## Calculated maximum shift of a host atom and defect formation energy for point defects in crystals that contain nitrogen

Below are 14 point defects in crystals that contain nitrogen. Their maximum shift of a host atom and defect formation energy come from calculations with SevenNet-0, run in SevenNet.

```
crystal     crystal structure                                                     defect  max. shift of a host atom (Å)  defect formation energy (eV)
Hf3Ti3N4O6               Amm2  Hf-on-Ti antisite (next to 3 N and 3 O), cell of 48 atoms                            0.1                        -1.142
MoN                    P6_3mc                           B interstitial, cell of 33 atoms                            0.1                         2.166
La2TiMoN4               P-6m2                           C interstitial, cell of 33 atoms                            0.6                         1.745
Ge3N4                  P6_3/m                           O interstitial, cell of 29 atoms                            0.3                         1.597
ZrN                 NiAs type                               Zr vacancy, cell of 35 atoms                            0.1                         3.770
ZrTi3N4                  Cmmm                           N interstitial, cell of 33 atoms                            0.6                         1.970
Si2GeN4                 I-42d                          Li interstitial, cell of 29 atoms                            0.2                         1.429
GaAl3N4                  P3m1                          Al interstitial, cell of 33 atoms                            1.1                         5.516
Sc2AlN3                I4/mmm                        Al-on-Sc antisite, cell of 30 atoms                            0.1                         1.609
Al3GaIn2N6               P3m1                           H interstitial, cell of 37 atoms                            0.2                         0.433
HfGe2N4                   R3m                 Hf vacancy (6-fold site), cell of 27 atoms                            0.1                        11.288
MgRuN2                    R3m                           H interstitial, cell of 29 atoms                            0.4                        -0.745
GaN               zinc blende                           H interstitial, cell of 33 atoms                            0.2                         1.790
ZnIn6GeN8                P3m1                  N vacancy (site 4 of 4), cell of 31 atoms                            0.1                         1.406
```

The Hf vacancy in HfGe2N4 has the highest defect formation energy in the table, 11.288 eV. At the other end, the Hf-on-Ti antisite in Hf3Ti3N4O6 has the lowest defect formation energy, -1.142 eV. The defect formation energy and the maximum shift of a host atom show no clear relation in this table.

The defects have no charge. When atoms are added or removed, they are exchanged with the pure elements, and the energies are given on that basis.